# Films with (110) faces that contain oxygen: band gap, ionisation energy and electron affinity from calculations

What you see in the table are the band gap, ionisation energy and electron affinity of 6 films with (110) faces that contain oxygen, calculated with HSE06 using the unnamed code. Before any of this, the structures had already been relaxed with r2SCAN.

| crystal | crystal structure | film | band gap (eV) | ionisation energy (eV) | electron affinity (eV) |
|---|---|---|---|---|---|
| Ba2FeBiO6(110) | Fm-3m | 8.7 Å | 1.805 | 5.76 | 3.96 |
| Li2VO2F(110) | C2/m | 7.9 Å | 1.839 | 3.81 | 1.97 |
| TaCrO4(110) | I4_1md | 9.3 Å | 3.593 | 8.09 | 4.50 |
| HfO2(110) | P4_2/mnm | 10.4 Å | 4.395 | 7.97 | 3.57 |
| LuVO4(110) | I4_1/amd | 5.0 Å | 4.655 | 8.69 | 4.03 |
| ZrTiO4(110) | C2/m | 11.0 Å | 4.875 | 8.07 | 3.19 |

If you sort by ionisation energy, the electron affinity tends to climb along with it. It is a tendency, not a strict rule. One pair that breaks the pattern is ZrTiO4(110) and Ba2FeBiO6(110). The ionisation energy of ZrTiO4(110) is 8.07 eV and that of Ba2FeBiO6(110) is 5.76 eV, yet the electron affinity of ZrTiO4(110), 3.19 eV, is smaller than the 3.96 eV of Ba2FeBiO6(110).